The table lists the band gap, effective electron mass and elastic constant C12 of 6 crystals that contain barium, calculated with PBEsol in GPAW.

```
crystal         structure  band gap (eV)  electron mass (mₑ)  C12 (GPa)
BaCa2F6             P-3m1          6.674               0.520      58.81
Ba3GeS4             Pm-3m          1.177               0.209      16.89
Ba2CaF6             P-3m1          6.392               0.497      55.01
K2BaS2              P-3m1          2.689               0.322      20.74
BaZrO3   cubic perovskite          3.132               0.474      83.03
Ba3Ge2           P4_32_12          0.373               0.662      18.39
```

Crystals with a larger band gap tend to have a higher elastic constant C12 as well. Despite a band gap of 6.674 eV, larger than the 3.132 eV of BaZrO3, BaCa2F6 has an elastic constant C12 of 58.81 GPa, which is lower than the 83.03 GPa of BaZrO3. In this set, the elastic constant C12 is highest for BaZrO3 (83.03 GPa) and lowest for Ba3GeS4 (16.89 GPa). Compared with measurement, band gaps from PBEsol are usually too small.